In the table, calculated values of the minimum direct gap and ionisation energy are given for 6 films that contain tin. The calculations were performed with VASP at the optB88-vdW level. The calculations were based on structures relaxed in advance with PBE.

```
crystal            crystal structure             film  minimum direct gap (eV)  ionisation energy (eV)
GeSnTeSe(11-20)                  R3m            4.2 Å                    1.069                     5.1
SnPb2Te2Se(10-10)              P-3m1           15.7 Å                    0.548                     4.6
SnPbTe3(11-20)                   R3m            6.5 Å                    0.456                     5.0
SnC(110)                 zinc blende  9.0 Å, H-capped                    1.665                     4.8
GeSnSe2(11-20)                   R3m            4.1 Å                    1.448                     5.1
SnPbSeS(11-20)                   R3m            4.3 Å                    1.479                     4.9
```

The extremes of the minimum direct gap are given by SnC(110) with 1.665 eV at the upper end and by SnPbTe3(11-20) with 0.456 eV at the lower end. No clear relation between the minimum direct gap and the ionisation energy is apparent in this table. When the crystals are divided according to whether they contain tellurium, mean minimum direct gaps of 0.691 eV (for the 3 that do) and 1.531 eV (for the others) are found.